**Table of mean nearest-neighbour distance, formation energy and density of states near the Fermi level, crystals that contain germanium**

Calculations with PBEsol in SIESTA gave the mean nearest-neighbour distance, formation energy and density of states near the Fermi level shown here. The set covers 13 crystals that contain germanium.

```
crystal             mean nearest-neighbour distance (Å)  formation energy (eV/atom)  DOS within 0.2 eV of the Fermi level (states/eV per atom)
Mo3Ge (Pm-3n)                                     2.534                      −0.171                                                       0.51
La2PtGeO6 (R-3)                                   2.064                      −2.253                                                       0.39
GeSn5C4 (R3m)                                     2.253                       0.814                                                       0.32
Sr2Ag2SiGe (Pmm2)                                 2.842                      −0.451                                                       0.35
ZnCr6GeC2 (P4/mmm)                                2.056                       0.038                                                       1.01
SiGe (I-4m2)                                      2.583                       0.233                                                       0.36
Li2CdGe (P-6m2)                                   2.499                       0.147                                                       0.46
Mg2CuGeO4 (Cm)                                    2.037                      −1.777                                                       0.30
Li2CuGe (F-43m)                                   2.553                      −0.325                                                       0.25
RbLaAl2Ge2 (Pmm2)                                 2.774                      −0.298                                                       0.47
ZrTi3Si2Ge2 (Pmmm)                                2.640                      −0.561                                                       0.56
Ge7Pb (P3m1)                                      2.517                       0.126                                                       0.13
Cd2Ge3 (C2/m)                                     2.748                       0.206                                                       0.43
```

Plotted against the formation energy, the mean nearest-neighbour distance shows no clear pattern. Top of the range in formation energy: GeSn5C4, 0.814 eV/atom. Bottom: La2PtGeO6, −2.253 eV/atom. Some of these crystals exist only on paper. Whether all of them can be made is not shown by calculations like these.